**Crystals that contain scandium and their calculated volume per atom, formation energy and elastic constant C11**

For 9 crystals that contain scandium we calculated the volume per atom, formation energy and elastic constant C11 with SevenNet-0 in SevenNet 0.13.0, and the table collects the results.

| crystal | structure | volume per atom (Å³) | formation energy (eV/atom) | C11 (GPa) |
|---|---|---|---|---|
| Sc3AlO6 | R3 | 11.07 | −3.4084 | 316 |
| ScAgGe2O6 | R-3 | 14.18 | −1.8171 | 219 |
| ScZn4InO7 | P6_3/mmc | 12.84 | −1.8626 | 211 |
| ScBi | rock salt | 27.64 | −0.6918 | 118 |
| Sc2Al3GaN6 | P4mm | 9.76 | −1.2139 | 450 |
| Sc2AlN3 | P-3m1 | 10.46 | −1.6685 | 392 |
| ScAuF4 | R-3m | 14.00 | −2.5755 | 93 |
| ScZrCo4 | F-43m | 13.58 | −0.3451 | 188 |
| Sc3C2Cl | P-3m1 | 14.63 | −1.1207 | 237 |

Roughly speaking, the crystals with the larger volume per atom are the ones with the lower elastic constant C11, though there are exceptions. One pair that breaks the pattern is Sc3C2Cl and ScZrCo4. The volume per atom of Sc3C2Cl is 14.63 Å³ and that of ScZrCo4 is 13.58 Å³, yet the elastic constant C11 of Sc3C2Cl, 237 GPa, is higher than the 188 GPa of ScZrCo4. If you scan the elastic constant C11 column, the top value belongs to Sc2Al3GaN6 with 450 GPa and the bottom value to ScAuF4 with 93 GPa.